### Crystals of three elements: calculated maximum atomic spin moments

For 6 crystals of three elements, the maximum atomic spin moments were calculated in VASP 6.6.1 at the r2SCAN-L level and are listed below. Before these calculations, all structures were relaxed using r2SCAN. Unlike the other columns, the mean atomic mass is taken from the formula rather than calculated.

```
crystal  structure  max. spin moment of an atom (μB)  mean atomic mass (u)
MnW3B8          Pm                             2.467                 57.74
MnWB4       P2_1/m                             2.205                 47.00
MoSnO4      I4_1md                             1.763                 46.44
SrRuO3      I4/mcm                             1.380                 47.34
BaNi4O8       R-3m                             1.304                 38.47
NiCu3O4       Fmmm                             0.540                 39.17
```

Maximum atomic spin moment ranges from 0.540 μB for NiCu3O4 up to 2.467 μB for MnW3B8. As a general tendency, a larger maximum atomic spin moment goes with a higher mean atomic mass in this table. Compare MnWB4 with SrRuO3. The maximum atomic spin moment of MnWB4 is larger (2.205 μB against 1.380 μB), yet its mean atomic mass (47.00 u) is lower than that of SrRuO3 (47.34 u).